All 11 crystals of space group P-3m1 in the table were run with PET-OMat-S in UPET, and the columns give mean nearest-neighbour distance and maximum zone-centre phonon frequency without LO shift. Calculations like these do not show whether all of these crystals can actually be made, and some exist only on paper.

```
crystal   mean nearest-neighbour distance (Å)  max. phonon at Γ, no LO shift (cm⁻¹)
Pb3Te2Se                               3.2044                                 125.4
Hf2Nb                                  2.9709                                 188.6
Ni2TeSe                                2.5620                                 223.5
CrCuS2                                 2.4562                                 297.0
VCrP2                                  2.3471                                 424.6
Cu4AgS4                                2.2832                                 427.9
TaRu3N4                                2.0875                                 549.3
Zr4Sn2CN                               2.4960                                 561.1
Hf5VC4                                 2.2140                                 636.4
HfTaVC3                                2.1926                                 692.0
LiAgB2C2                               1.9184                                1081.0
```

Pb3Te2Se has the largest mean nearest-neighbour distance here (3.2044 Å), and LiAgB2C2 the smallest (1.9184 Å). There is a tendency for mean nearest-neighbour distance and maximum zone-centre phonon frequency without LO shift to move in opposite directions: where the mean nearest-neighbour distance is larger, the maximum zone-centre phonon frequency without LO shift is usually lower.

Compare Zr4Sn2CN with VCrP2: Zr4Sn2CN has the larger mean nearest-neighbour distance, 2.4960 Å against 2.3471 Å, while its maximum zone-centre phonon frequency without LO shift of 561.1 cm⁻¹ is higher than the 424.6 cm⁻¹ of VCrP2. Hf5VC4 and TaRu3N4 break the pattern as well. The mean nearest-neighbour distance of Hf5VC4 is larger, at 2.2140 Å compared with 2.0875 Å, but its maximum zone-centre phonon frequency without LO shift (636.4 cm⁻¹) is higher than that of TaRu3N4 (549.3 cm⁻¹).